We ran WC calculations in SIESTA on 12 crystals that contain nickel, and what you see in the table are the resulting net spin moment per atom and band gap. The structures weren't relaxed again. They had been relaxed with r2SCAN before.

<table>
<tr><th>crystal</th><th>net moment per atom (μB)</th><th>band gap (eV)</th></tr>
<tr><td>MnFeNiPt (P4mm)</td><td>1.996</td><td>0.00</td></tr>
<tr><td>FeCoNiPt (P4mm)</td><td>1.451</td><td>0.00</td></tr>
<tr><td>FeNi2Pd (R3m)</td><td>1.090</td><td>0.00</td></tr>
<tr><td>TiFeNiPt (P4mm)</td><td>0.682</td><td>0.00</td></tr>
<tr><td>TiNiO3 (R-3)</td><td>0.400</td><td>0.84</td></tr>
<tr><td>ZrNiO3 (R-3)</td><td>0.400</td><td>1.07</td></tr>
<tr><td>Cs4CdNi3F12 (R-3m)</td><td>0.300</td><td>1.16</td></tr>
<tr><td>NiMoO3 (R-3)</td><td>0.212</td><td>0.00</td></tr>
<tr><td>Ba3Ta2NiO9 (P-3m1)</td><td>0.133</td><td>1.40</td></tr>
<tr><td>Al4Co2Ni (Cm)</td><td>0.105</td><td>0.00</td></tr>
<tr><td>KNiF3 (cubic perovskite)</td><td>0.000</td><td>1.35</td></tr>
<tr><td>NiCO3 (R-3c)</td><td>0.000</td><td>1.52</td></tr>
</table>

Now compare net spin moment per atom with band gap: crystals with a larger net spin moment per atom mostly have a smaller band gap. If you compare ZrNiO3 with Al4Co2Ni, it goes against the trend. ZrNiO3 has the larger net spin moment per atom (0.400 μB against 0.105 μB), and still its band gap (1.07 eV) is larger than that of Al4Co2Ni (0.00 eV). Take the 4 crystals that contain iron. Their mean net spin moment per atom is 1.305 μB. For the remaining crystals it's 0.194 μB.

Band gaps calculated with WC are usually smaller than measured ones. So a word of caution: whether every crystal here can be made is not something these calculations show, and a few are known only on paper.